# Calculated band gaps for crystals of space group Fm-3m

This table gives calculated band gaps of 8 crystals of space group Fm-3m. The calculations were done with HSE06@PBE in GPAW. Structure relaxation had been done beforehand with r2SCAN. The mean atomic masses were not computed but derived from the formulas. Whether every crystal listed here can actually be made is not settled by these calculations. Some of them are known only on paper.

```
crystal	band gap (eV)	mean atomic mass (u)
Cs2PtI6	1.3	135.8
Cs2PtBr6	2.4	104.5
Cs2PtCl6	3.4	74.8
Ba2LaSbO6	5.9	63.1
Ba2ZrSnO6	6.0	58.1
Tl2SiF6	6.0	61.2
Cs2RbBiF6	6.1	67.4
Cs2SiF6	9.4	45.3
```

Band gap and mean atomic mass mostly change in opposite directions, with larger band gaps going along with lower mean atomic masses. Compare Cs2RbBiF6 and Ba2ZrSnO6. With 6.1 eV, the band gap of Cs2RbBiF6 is larger than the 6.0 eV of Ba2ZrSnO6, yet its mean atomic mass, 67.4 u, is higher than 58.1 u.